We calculated the Debye temperature, shear modulus, volume per atom and longitudinal speed of sound of 6 crystals of space group Fm-3m with r2SCAN+D3(BJ), using the unnamed code, and collected the results in the table below.

| crystal | elastic Debye temperature (K) | shear modulus (GPa) | volume per atom (Å³) | longitudinal speed of sound (km/s) |
|---|---|---|---|---|
| Na6CdI8 | 158.7 | 9.96 | 34.1 | 2.69 |
| Na6CdBr8 | 205.8 | 12.74 | 26.9 | 3.22 |
| K2MgZnF6 | 502.4 | 46.09 | 12.8 | 6.29 |
| Ba2TaAlO6 | 537.7 | 109.36 | 12.6 | 6.55 |
| TiCd2SiO6 | 641.4 | 113.80 | 10.1 | 7.68 |
| Ba2TiSiO6 | 658.5 | 130.50 | 11.6 | 7.65 |

Sorted by volume per atom, the crystals come out in exactly the reverse of their order by longitudinal speed of sound. Averaged over the 3 crystals that contain oxygen, the volume per atom is 11.4 Å³. For the others it is 24.6 Å³.